SG4 calculations in VASP gave the gap between filled and empty levels and distance to the site's neighbours listed here for 6 point defects in crystals that contain cadmium.

| crystal | crystal structure | defect | gap between filled and empty levels (eV) | mean distance to neighbours (Å) |
|---|---|---|---|---|
| In2CdO4 | spinel | Ga-doped, cell of 56 atoms | 0.96 | 2.037 |
| CdCu2SiS4 | Pmn2_1 | Ge-doped, cell of 32 atoms | 0.95 | 2.238 |
| BeCdGe2P4 | I-4 | Pb-doped, cell of 40 atoms | 0.75 | 2.593 |
| CdAg2SnSe2S2 | Fmm2 | Br-doped, cell of 32 atoms | 0.00 | 2.889 |
| CdAg2SnSeS3 | Cm | 16.7% Cl | 0.00 | 2.813 |
| CdAs2 | I4_122 | Cu-doped, cell of 24 atoms | 0.00 | 2.436 |

A tendency showed between gap between filled and empty levels and distance to the site's neighbours: as one rose, the other mostly fell. Pb-doped BeCdGe2P4 and Cu-doped CdAs2 did not fit the tendency. Pb-doped BeCdGe2P4 had the larger gap between filled and empty levels, 0.75 eV against 0.00 eV, and still the larger distance to the site's neighbours, 2.593 Å against 2.436 Å.